**Calculated work function, surface energy and density of states near the Fermi level for films that contain molybdenum**

Calculations with PBEsol in Quantum ESPRESSO were carried out for 9 films that contain molybdenum, and the resulting work function, surface energy and density of states near the Fermi level are tabulated below.

<table>
<tr><th>crystal</th><th>crystal structure</th><th>film</th><th>work function (eV)</th><th>surface energy (J/m²)</th><th>DOS within 0.2 eV of the Fermi level (states/eV per atom)</th></tr>
<tr><td>WMoO5(010)</td><td>Amm2</td><td>9.3 Å</td><td>3.996</td><td>0.859</td><td>0.31</td></tr>
<tr><td>WMo2Si6(001)</td><td>Immm</td><td>14.4 Å</td><td>4.870</td><td>2.944</td><td>0.43</td></tr>
<tr><td>MoB2(10-10)</td><td>P6_3/mmc</td><td>5.0 Å</td><td>4.556</td><td>2.806</td><td>0.47</td></tr>
<tr><td>Mo2SiC(100)</td><td>Pmn2_1</td><td>6.0 Å</td><td>4.464</td><td>2.867</td><td>0.53</td></tr>
<tr><td>NiPtMo(100)</td><td>Imm2</td><td>5.4 Å</td><td>4.864</td><td>2.659</td><td>0.79</td></tr>
<tr><td>WMo3(010)</td><td>Immm</td><td>8.9 Å</td><td>4.760</td><td>3.254</td><td>0.87</td></tr>
<tr><td>TiMo2(001)</td><td>Fmmm</td><td>19.7 Å</td><td>4.873</td><td>2.913</td><td>1.03</td></tr>
<tr><td>WMo2(010)</td><td>Fmmm</td><td>4.4 Å</td><td>4.562</td><td>3.159</td><td>1.03</td></tr>
<tr><td>TaMo2(100)</td><td>Fmmm</td><td>7.9 Å</td><td>4.040</td><td>3.632</td><td>1.13</td></tr>
</table>

Where the surface energy is higher, the density of states near the Fermi level is usually higher too. An exception is WMo2Si6(001): its surface energy is higher than that of NiPtMo(100) (2.944 J/m² against 2.659 J/m²), yet its density of states near the Fermi level is lower (0.43 states/eV per atom against 0.79 states/eV per atom). WMo2Si6(001) and TiMo2(001) have nearly the same surface energy (2.944 J/m² and 2.913 J/m²), but their density of states near the Fermi level differs clearly (0.43 states/eV per atom and 1.03 states/eV per atom).